The table lists density of states near the Fermi level and work function for 14 films with (10-10) faces. All values were calculated with PBEsol in SIESTA 5.4.2. The crystal structures come from an earlier relaxation with r2SCAN.

```
crystal          crystal structure    film  DOS within 0.2 eV of the Fermi level (states/eV per atom)  work function (eV)
Pd2As(10-10)                 P-62m  17.3 Å                                                        0.5               4.823
PtAs(10-10)              NiAs type  13.4 Å                                                        0.5               4.808
TaW6(10-10)                    R-3  10.3 Å                                                        0.7               4.221
TaN(10-10)                   P-62m  16.5 Å                                                        0.2               4.119
TiMoN2(10-10)                P-3m1   9.8 Å                                                        0.4               4.030
Ti3Sn(10-10)              P6_3/mmc  15.2 Å                                                        1.3               3.978
TiGaNi(10-10)                P-62m   5.8 Å                                                        1.2               3.942
Nb2Al3Ni(10-10)           P6_3/mmc  13.3 Å                                                        0.6               3.858
HfAl2(10-10)              P6_3/mmc   4.5 Å                                                        0.8               3.608
ZrHfSn(10-10)                P-62m  13.3 Å                                                        0.9               3.453
Mg2Pb(10-10)             CdI2 type  11.7 Å                                                        0.4               3.347
ZrAlNi(10-10)                P-62m   5.9 Å                                                        0.9               3.202
YGaPt(10-10)                 P-62m  18.9 Å                                                        0.7               2.931
ZrO(10-10)                   P-62m  16.7 Å                                                        0.4               2.908
```

- For work function, the top value is 4.823 eV, for Pd2As(10-10). The bottom value is 2.908 eV, for ZrO(10-10).
- The work function does not follow the density of states near the Fermi level in any clear way in these data.
- Crystals that contain zirconium number 3. On average their work function is 3.188 eV. For the remaining crystals it is 3.970 eV.